This table gives band gap and surface energy for 17 films that contain antimony. They were computed in VASP at the r2SCAN level.

| crystal | crystal structure | film | band gap (eV) | surface energy (J/m²) |
|---|---|---|---|---|
| NaMgSb(001) | P4/nmm | 7.6 Å | 1.771 | 0.25 |
| Ga3InSb2As2(11-20) | P3m1 | 10.7 Å | 0.875 | 0.37 |
| GaIn4Sb3As2(010) | Cm | 4.4 Å | 1.471 | 0.38 |
| In2SbP(11-20) | P3m1 | 8.9 Å | 1.341 | 0.39 |
| AlGa2In2Sb5(11-20) | R3m | 4.5 Å | 1.369 | 0.41 |
| In5Sb3P2(100) | Imm2 | 4.4 Å | 1.637 | 0.41 |
| AlIn2Sb3(100) | I-4m2 | 4.5 Å | 1.341 | 0.43 |
| NaZnSb(100) | P4/nmm | 6.6 Å | 0.283 | 0.45 |
| Ga3In2Sb5(100) | Imm2 | 6.7 Å | 0.393 | 0.53 |
| NiSbS(001) | P2_13 | 5.9 Å | 0.000 | 0.54 |
| AlIn2SbAs2(100) | Imm2 | 6.4 Å | 0.529 | 0.61 |
| Ga4SbAsP2(11-20) | R3m | 10.2 Å | 0.881 | 0.63 |
| VGe2Sb(11-20) | R3m | 3.6 Å | 0.397 | 0.66 |
| La2Sb(100) | I4/mmm | 9.1 Å | 0.000 | 0.84 |
| CaCuSb(11-20) | P6_3/mmc | 4.4 Å | 1.325 | 0.87 |
| Mg2Cu2SnSb(100) | Pmn2_1 | 4.3 Å | 0.000 | 0.88 |
| SbO2(001) | C2/c | 14.3 Å | 0.000 | 1.80 |

At nearly equal surface energy, 0.87 J/m² for CaCuSb(11-20) and 0.88 J/m² for Mg2Cu2SnSb(100), the two crystals differ clearly in band gap, with 1.325 eV and 0.000 eV. The surface energy and the band gap tend to move in opposite directions: a higher surface energy usually goes with a smaller band gap.

CaCuSb(11-20) departs from this pattern relative to NaZnSb(100). Its surface energy is higher, 0.87 J/m² against 0.45 J/m², while its band gap is larger, 1.325 eV against 0.283 eV. AlGa2In2Sb5(11-20) and Ga3InSb2As2(11-20) also break the tendency: AlGa2In2Sb5(11-20) has the higher surface energy (0.41 J/m² against 0.37 J/m²), yet its band gap is larger (1.369 eV against 0.875 eV). Of the crystals, 8 contain indium. Their mean band gap is 1.119 eV, compared with 0.517 eV for the remainder.